**Data memo: density of states near the Fermi level and mean nearest-neighbour distance of crystals that contain cobalt**

Scope: 11 crystals that contain cobalt. Quantities: density of states near the Fermi level and mean nearest-neighbour distance. Method: r2SCAN+rVV10, run in the unnamed code. The mean atomic mass is not a calculated result. It follows from the chemical formula.

```
crystal      structure  DOS within 0.2 eV of the Fermi level (states/eV per atom)  mean nearest-neighbour distance (Å)  mean atomic mass (u)
TiCoMo            Ima2                                                        1.0                               2.4802                  67.6
CoSi2         fluorite                                                        0.3                               2.2979                  38.4
TaCo5             C2/m                                                        0.8                               2.4397                  79.3
Al4CoIr2          R-3m                                                        0.5                               2.4971                  78.8
CoS          NiAs type                                                        0.6                               2.3030                  45.5
TiCo            P4/nmm                                                        0.6                               2.5362                  53.4
Co3NiSi4            R3                                                        0.4                               2.2990                  43.5
CoAuSi2         Pmn2_1                                                        0.3                               2.3298                  78.0
Co2NiSi6         P-3m1                                                        0.2                               2.2811                  38.3
Ta2Co4Si3Ge       Amm2                                                        0.4                               2.3084                  75.5
Co4W              I4/m                                                        0.7                               2.4369                  83.9
```

Most crystals with a larger mean nearest-neighbour distance also show a higher density of states near the Fermi level. Al4CoIr2 departs from the tendency relative to Co4W: a larger mean nearest-neighbour distance (2.4971 Å against 2.4369 Å) with a lower density of states near the Fermi level (0.5 states/eV per atom against 0.7 states/eV per atom).